For 13 point defects in crystals that contain aluminium, the substitution energy and maximum gap near the Fermi level were calculated with PBE using VASP, and the results are gathered in the following table.

| crystal | crystal structure | defect | substitution energy (eV) | max. gap near the Fermi level (eV) |
|---|---|---|---|---|
| GaAlN2 | Pmc2_1 | B-doped, cell of 32 atoms | 0.30 | 3.003 |
| CdAl2O4 | spinel | Zn-doped, cell of 56 atoms | -1.22 | 2.784 |
| Al2S3 | Cc | N-doped, cell of 30 atoms | 2.41 | 2.270 |
| YAl4GaN6 | Cm | Ge-doped, cell of 24 atoms | 3.96 | 1.938 |
| AlN | P6_3/mmc | Er-doped, cell of 32 atoms | 1.97 | 1.710 |
| AlGa2P3 | Imm2 | Se-doped, cell of 30 atoms | 0.76 | 1.654 |
| AlP | zinc blende | S-doped, cell of 32 atoms | 0.38 | 1.485 |
| YSc3Al2N6 | C2 | Sn-doped, cell of 36 atoms | 3.29 | 0.868 |
| Al3InAs4 | P-43m | Ge-doped, cell of 32 atoms | 1.67 | 0.681 |
| Al3SbAs2 | Imm2 | Ge-doped, cell of 30 atoms | 1.51 | 0.641 |
| Al2In5AsP6 | Imm2 | Hg-doped, cell of 28 atoms | 2.12 | 0.636 |
| YSc2AlN4 | P2/m | Hf-doped, cell of 32 atoms | -1.31 | 0.296 |
| Ga3AlAs4 | P3m1 | Si-doped, cell of 32 atoms | 1.55 | 0.228 |

In this table, the maximum gap near the Fermi level and the substitution energy do not appear to be related in any clear way. The highest substitution energy in the table is found for Ge-doped YAl4GaN6, namely 3.96 eV, and the lowest for Hf-doped YSc2AlN4, namely -1.31 eV. Here the defects carry no charge, and their energies are defined with respect to atoms exchanged with the pure elements.